### Computed outward shift of the neighbours and maximum shift of a host atom for a set of point defects in crystals that contain carbon

The table lists the outward shift of the neighbours and maximum shift of a host atom of 7 point defects in crystals that contain carbon, calculated with CHGNet 0.3.0 in the chgnet package.

| crystal | crystal structure | defect | mean outward shift of neighbours (Å) | max. shift of a host atom (Å) |
|---|---|---|---|---|
| ZrSi5C6 | R3 | Si vacancy (site 3 of 3), cell of 23 atoms | 0.115 | 0.1 |
| SnC | P6_3mc | Sn vacancy (site 4 of 4), cell of 47 atoms | 0.164 | 0.2 |
| Pt2Si3Sn2C3 | P3m1 | C vacancy (next to 3 Si), cell of 39 atoms | 0.185 | 0.4 |
| Si2SnC3 | I-4m2 | Sn-on-Si antisite, cell of 30 atoms | 0.230 | 0.3 |
| Si5SnC6 | Cm | Si vacancy (site 1 of 5), cell of 35 atoms | 0.236 | 0.3 |
| Si4SnC5 | P3m1 | Si vacancy (site 3 of 4), cell of 29 atoms | 0.284 | 0.3 |
| ZrSiC2 | R3m | Si vacancy, cell of 27 atoms | 0.470 | 0.6 |

The tendency is clear but not strict: a larger outward shift of the neighbours usually means a larger maximum shift of a host atom. Compare the Si vacancy in Si5SnC6 with the C vacancy in Pt2Si3Sn2C3: outward shift of the neighbours 0.236 Å against 0.185 Å, maximum shift of a host atom 0.3 Å against 0.4 Å. The outward shift of the neighbours of the Si vacancy in Si5SnC6 is larger, yet its maximum shift of a host atom is smaller. Of all entries, the Si vacancy in ZrSiC2 has the largest maximum shift of a host atom, at 0.6 Å, and the Si vacancy in ZrSi5C6 the smallest, at 0.1 Å.